# Calculated Fermi velocity and density of states near the Fermi level of crystals that contain ruthenium

For 15 crystals that contain ruthenium, we calculated the Fermi velocity and density of states near the Fermi level using PBE as implemented in FLEUR MaX-R8.1, and the results are collected here. Before the calculations, the structures were relaxed using PBEsol. The mean atomic mass is set by the formula, not by the calculations.

```json
[
  {"crystal": "VRu (CsCl type)", "mean Fermi velocity (×10⁵ m/s)": 3.09, "mean atomic mass (u)": 76.01, "DOS within 0.2 eV of the Fermi level (states/eV per atom)": 1.52},
  {"crystal": "NiPdPtRu (Pmmm)", "mean Fermi velocity (×10⁵ m/s)": 3.04, "mean atomic mass (u)": 115.32, "DOS within 0.2 eV of the Fermi level (states/eV per atom)": 1.49},
  {"crystal": "CuRu2 (fluorite)", "mean Fermi velocity (×10⁵ m/s)": 3.58, "mean atomic mass (u)": 88.56, "DOS within 0.2 eV of the Fermi level (states/eV per atom)": 1.43},
  {"crystal": "FeCoPdRu (Pmmm)", "mean Fermi velocity (×10⁵ m/s)": 2.97, "mean atomic mass (u)": 80.57, "DOS within 0.2 eV of the Fermi level (states/eV per atom)": 1.25},
  {"crystal": "CoPtIrRu (P4mm)", "mean Fermi velocity (×10⁵ m/s)": 3.65, "mean atomic mass (u)": 136.83, "DOS within 0.2 eV of the Fermi level (states/eV per atom)": 1.14},
  {"crystal": "AlNiRu2 (Heusler)", "mean Fermi velocity (×10⁵ m/s)": 2.74, "mean atomic mass (u)": 71.95, "DOS within 0.2 eV of the Fermi level (states/eV per atom)": 1.12},
  {"crystal": "TiAgRu2 (I-4m2)", "mean Fermi velocity (×10⁵ m/s)": 2.59, "mean atomic mass (u)": 89.47, "DOS within 0.2 eV of the Fermi level (states/eV per atom)": 1.01},
  {"crystal": "TaCo2Ru (P4/mmm)", "mean Fermi velocity (×10⁵ m/s)": 3.31, "mean atomic mass (u)": 99.97, "DOS within 0.2 eV of the Fermi level (states/eV per atom)": 1.00},
  {"crystal": "TaCoIrRu (Pmmm)", "mean Fermi velocity (×10⁵ m/s)": 4.03, "mean atomic mass (u)": 133.29, "DOS within 0.2 eV of the Fermi level (states/eV per atom)": 0.81},
  {"crystal": "HfRuN (P3m1)", "mean Fermi velocity (×10⁵ m/s)": 3.71, "mean atomic mass (u)": 97.86, "DOS within 0.2 eV of the Fermi level (states/eV per atom)": 0.67},
  {"crystal": "MnGa2Ru (P4/mmm)", "mean Fermi velocity (×10⁵ m/s)": 3.85, "mean atomic mass (u)": 73.86, "DOS within 0.2 eV of the Fermi level (states/eV per atom)": 0.55},
  {"crystal": "Cu3Ru (C2/m)", "mean Fermi velocity (×10⁵ m/s)": 4.08, "mean atomic mass (u)": 72.93, "DOS within 0.2 eV of the Fermi level (states/eV per atom)": 0.53},
  {"crystal": "Al2CoRu (Heusler)", "mean Fermi velocity (×10⁵ m/s)": 4.82, "mean atomic mass (u)": 53.49, "DOS within 0.2 eV of the Fermi level (states/eV per atom)": 0.50},
  {"crystal": "Ta2CuRu (P4mm)", "mean Fermi velocity (×10⁵ m/s)": 3.97, "mean atomic mass (u)": 131.63, "DOS within 0.2 eV of the Fermi level (states/eV per atom)": 0.48},
  {"crystal": "Al3Ru (P4/mmm)", "mean Fermi velocity (×10⁵ m/s)": 7.14, "mean atomic mass (u)": 45.50, "DOS within 0.2 eV of the Fermi level (states/eV per atom)": 0.30}
]
```

As a general tendency, the Fermi velocity is lower in crystals whose density of states near the Fermi level is higher. The trend does not hold for VRu and TiAgRu2. Although VRu has the higher density of states near the Fermi level (1.52 states/eV per atom versus 1.01 states/eV per atom), its Fermi velocity of 3.09 ×10⁵ m/s is higher than the 2.59 ×10⁵ m/s of TiAgRu2. On average, the Fermi velocity is 4.90 ×10⁵ m/s for the 3 crystals that contain aluminium and 3.49 ×10⁵ m/s for the others. Al3Ru shows the highest Fermi velocity in the table, at 7.14 ×10⁵ m/s, while TiAgRu2 shows the lowest, at 2.59 ×10⁵ m/s.